**Crystals of space group P3_121 compared by band gap, formation energy and lattice parameter a**

This entry covers 8 crystals of space group P3_121. Their band gap, formation energy and lattice parameter a come from r2SCAN calculations run in VASP 6.6.1.

| crystal | band gap (eV) | formation energy (eV/atom) | a (Å) |
|---|---|---|---|
| B2Se3 | 2.0 | -0.05 | 5.83 |
| SiSe2 | 2.0 | -0.38 | 6.07 |
| B2S3 | 2.5 | -0.39 | 5.47 |
| CdTe | 0.6 | -0.47 | 4.56 |
| FePO4 | 2.1 | -2.14 | 5.04 |
| BPO4 | 8.1 | -2.51 | 4.47 |
| B2O3 | 7.4 | -2.57 | 4.35 |
| ZrO2 | 5.1 | -3.40 | 6.21 |

A larger band gap tends to come with a lower formation energy in this table. It does not hold for BPO4 and ZrO2. Here the crystal with the larger band gap, BPO4 (8.1 eV against 5.1 eV), is also the one whose formation energy is higher (-2.51 eV/atom against -3.40 eV/atom). The formation energy ranges from -3.40 eV/atom for ZrO2 up to -0.05 eV/atom for B2Se3.